Calculations with optPBE-vdW in VASP 6.6.1 gave the formation energy, band gap and lattice parameter a of 7 crystals of space group C222. The table shows the results. The mean atomic mass comes from the chemical formula, not from the calculations.

| crystal | formation energy (eV/atom) | band gap (eV) | a (Å) | mean atomic mass (u) |
|---|---|---|---|---|
| Ti2VSi4Ge2 | -0.3425 | 0.0 | 4.7687 | 44.92 |
| Ti2MoSi4Ge2 | -0.3514 | 0.0 | 4.8121 | 49.92 |
| Ti2TaSi4Ge2 | -0.3599 | 0.0 | 4.8624 | 59.36 |
| Ti2NbSi4Ge2 | -0.3912 | 0.0 | 4.8642 | 49.58 |
| Al5InP6 | -0.6413 | 1.8 | 5.5891 | 36.30 |
| Al5InAs6 | -0.4961 | 1.3 | 5.8211 | 58.27 |
| Al5InSb6 | -0.2058 | 0.8 | 6.3144 | 81.69 |

- The lattice parameter a is largest for Al5InSb6, at 6.3144 Å. It is smallest for Ti2VSi4Ge2, at 4.7687 Å.
- There is a trend between the band gap and the lattice parameter a. Crystals with a larger band gap mostly show a larger lattice parameter a.
- Al5InP6 and Al5InSb6 break the pattern. The band gap is 1.8 eV for Al5InP6 and 0.8 eV for Al5InSb6. The lattice parameter a is 5.5891 Å for Al5InP6 and 6.3144 Å for Al5InSb6, so that of Al5InP6 is smaller.
- Along Ti2VSi4Ge2 4.7687 Å, Ti2NbSi4Ge2 4.8642 Å, Ti2TaSi4Ge2 4.8624 Å, only one element is replaced, each time by the next one down its group. The lattice parameter a changes direction along the way.
- Among these crystals, 3 contain indium. Their mean lattice parameter a is 5.9082 Å. For the rest it is 4.8269 Å.